The maximum shift of a host atom and defect formation energy given here for 15 hafnium vacancies in crystals that contain oxygen are results of PBEsol calculations carried out with VASP 6.6.1.

```
crystal     crystal structure                                      defect  max. shift of a host atom (Å)  defect formation energy (eV)
Hf2GeSnO8                Pmmm  Hf vacancy (site 2 of 3), cell of 23 atoms                           0.15                        17.027
Hf2CO                    R-3m                Hf vacancy, cell of 27 atoms                           0.16                         2.606
Ba2ZrHfO6              P4/mmm                Hf vacancy, cell of 39 atoms                           0.17                        16.938
HfO2                 I4_1/amd                Hf vacancy, cell of 29 atoms                           0.25                        18.433
Hf2SiSnO8               I-4m2  Hf vacancy (4-fold site), cell of 23 atoms                           0.26                        17.435
Ba2SrHf3O9               Cmmm  Hf vacancy (site 1 of 2), cell of 29 atoms                           0.27                        17.467
HfNb2O6              P4_2/mnm                Hf vacancy, cell of 35 atoms                           0.39                         4.167
HfSiO4                   Cmmm                Hf vacancy, cell of 23 atoms                           0.41                        13.352
ZrHf2SnO8                Pmmm  Hf vacancy (site 2 of 2), cell of 23 atoms                           0.46                        17.967
HfTiO4                P-42_1m                Hf vacancy, cell of 23 atoms                           0.51                        16.524
Hf3NbO8                  Pmm2  Hf vacancy (site 1 of 2), cell of 23 atoms                           0.54                         9.991
HfTi3O8                 P-4m2                Hf vacancy, cell of 47 atoms                           0.55                        17.040
ZrHfO4                   P2_1                Hf vacancy, cell of 23 atoms                           0.83                        17.007
Mg2Hf3O8               P6_3mc                Hf vacancy, cell of 25 atoms                           0.87                        14.208
ZrHf2NbO8                Amm2                Hf vacancy, cell of 23 atoms                           1.03                         9.172
```

For these crystals, the defect formation energy shows no clear dependence on the maximum shift of a host atom. Crystals that contain niobium, 3 in number, have a mean maximum shift of a host atom of 0.65 Å. For the others the mean is 0.41 Å. The maximum shift of a host atom ranges from 0.15 Å for the Hf vacancy in Hf2GeSnO8 to 1.03 Å for the Hf vacancy in ZrHf2NbO8. The maximum shift of a host atom of the Hf vacancy in Hf3NbO8 (0.54 Å) is close to that of the Hf vacancy in HfTi3O8 (0.55 Å), while the defect formation energy differs markedly: 9.991 eV against 17.040 eV. Only neutral defects are considered, and the pure elements serve as the source and sink of the exchanged atoms.